Elemental crystals: c-axis product of resistivity and mean free path and Drude plasma energy

The table below lists the c-axis product of resistivity and mean free path and Drude plasma energy of 8 elemental crystals, all calculated with PBE in FLEUR. The crystal structures were relaxed with PBEsol beforehand.

\begin{tabular}{lrr}
\hline
crystal & c-axis product of resistivity and mean free path (×10⁻¹⁶ Ω m²) & Drude plasma energy (eV) \\
\hline
Zr (hcp) & 9.6 & 4.129 \\
Zn (hcp) & 7.5 & 9.232 \\
Lu (hcp) & 5.8 & 4.398 \\
Al (I4/mmm) & 5.0 & 12.398 \\
Re (hcp) & 4.5 & 7.741 \\
Os (hcp) & 4.3 & 8.577 \\
Ru (hcp) & 3.8 & 8.913 \\
Fe (hcp) & 3.3 & 6.988 \\
\hline
\end{tabular}

The c-axis product of resistivity and mean free path runs from 3.3 ×10⁻¹⁶ Ω m² for Fe up to 9.6 ×10⁻¹⁶ Ω m² for Zr. I don't see any clear relation between c-axis product of resistivity and mean free path and Drude plasma energy in this table.